### Sheets that contain tellurium: effective electron mass and mean nearest-neighbour distance

We calculated the effective electron mass and mean nearest-neighbour distance of 11 sheets that contain tellurium with r2SCAN+D3(BJ), using VASP 6.6.1. The table collects the results.

```
crystal              form  electron mass (mₑ)  mean nearest-neighbour distance (Å)
Bi2Te3           2 layers               0.100                                3.097
Sb2Te3       single layer               0.111                                3.026
BiSb5Te7Se2  single layer               0.133                                2.956
HgPbTe2          3 layers               0.072                                2.890
In2TeSe          2 layers               0.165                                2.742
GaIn3Te4         3 layers               0.169                                2.727
In4TeSeS2        2 layers               0.207                                2.583
GaTe             2 layers               0.268                                2.546
W2TeS3       single layer               0.425                                2.455
W3MoTeS7         2 layers               0.378                                2.425
Ga4TeSeS2    single layer               0.207                                2.423
```

The effective electron mass ranges from 0.072 mₑ for HgPbTe2 up to 0.425 mₑ for W2TeS3. Crystals with a larger mean nearest-neighbour distance mostly have a smaller effective electron mass. Sb2Te3 and HgPbTe2 go against this. Sb2Te3 has the larger mean nearest-neighbour distance, 3.026 Å to 2.890 Å, while its effective electron mass of 0.111 mₑ is larger than the 0.072 mₑ of HgPbTe2.